For 7 films that contain tin, the ionisation energy and band gap were calculated with PBE+D3, using VASP. The values are given in the table below. All calculations were performed on structures previously relaxed with PBE.

| crystal | crystal structure | film | ionisation energy (eV) | band gap (eV) |
|---|---|---|---|---|
| Si3SnC4(11-20) | P3m1 | 8.1 Å | 4.9 | 0.3 |
| Sn3N4(0001) | P6_3/m | 3.5 Å | 6.1 | 1.1 |
| Cs2SnI6(111) | Fm-3m | 20.9 Å | 5.7 | 0.4 |
| GeSnO4(001) | P2_1/c | 5.1 Å | 7.4 | 1.1 |
| Mg2SnO4(100) | Pbam | 13.0 Å | 6.5 | 1.6 |
| Cd2SnO4(010) | Pbam | 15.2 Å | 5.9 | 0.5 |
| SiGeSn2(001) | C2/m | 7.5 Å, H-capped | 4.8 | 0.7 |

Crystals with a larger band gap mostly have a higher ionisation energy as well. SiGeSn2(001) and Cs2SnI6(111) run against this tendency. Although SiGeSn2(001) has the larger band gap (0.7 eV, compared with 0.4 eV for Cs2SnI6(111)), its ionisation energy of 4.8 eV is lower than the 5.7 eV of Cs2SnI6(111).

The mean band gap is 1.1 eV among the 3 crystals that contain oxygen and 0.6 eV among those that do not. In this set, the band gap is largest for Mg2SnO4(100) and smallest for Si3SnC4(11-20), with values of 1.6 eV and 0.3 eV.